The following table contains calculated values of density and volume per atom for 8 crystals of space group P4/mmm. The calculations were carried out in VASP with PBE. No calculation is needed for the mean atomic mass, since it follows from the formula of each crystal.

\begin{tabular}{lrrr}
\hline
crystal & density (g/cm³) & volume per atom (Å³) & mean atomic mass (u) \\
\hline
TaPTe & 8.150 & 23.1 & 113.17 \\
Sb2Se & 6.656 & 26.8 & 107.50 \\
NbSnSe4 & 6.046 & 24.1 & 87.92 \\
Ga3InP4 & 5.031 & 18.5 & 55.99 \\
Al4Fe3Co & 5.884 & 11.8 & 41.80 \\
GaSi2S2 & 1.969 & 32.0 & 38.00 \\
Si4C & 2.375 & 17.4 & 24.87 \\
TiH5 & 1.811 & 8.1 & 8.82 \\
\hline
\end{tabular}

In general, the density tends to be higher where the mean atomic mass is higher. This is a tendency, not a strict rule. An exception to this tendency is formed by Ga3InP4 and Al4Fe3Co. The mean atomic mass of Ga3InP4 is higher (55.99 u against 41.80 u), yet its density (5.031 g/cm³) is lower than that of Al4Fe3Co (5.884 g/cm³). Why is Ga3InP4 less dense than Al4Fe3Co when its atoms are heavier? The atoms of Ga3InP4 take up more room (18.5 Å³ compared with 11.8 Å³), and this outweighs the greater mass.

PBE usually gives volumes slightly larger than measured, and therefore densities that are slightly too low.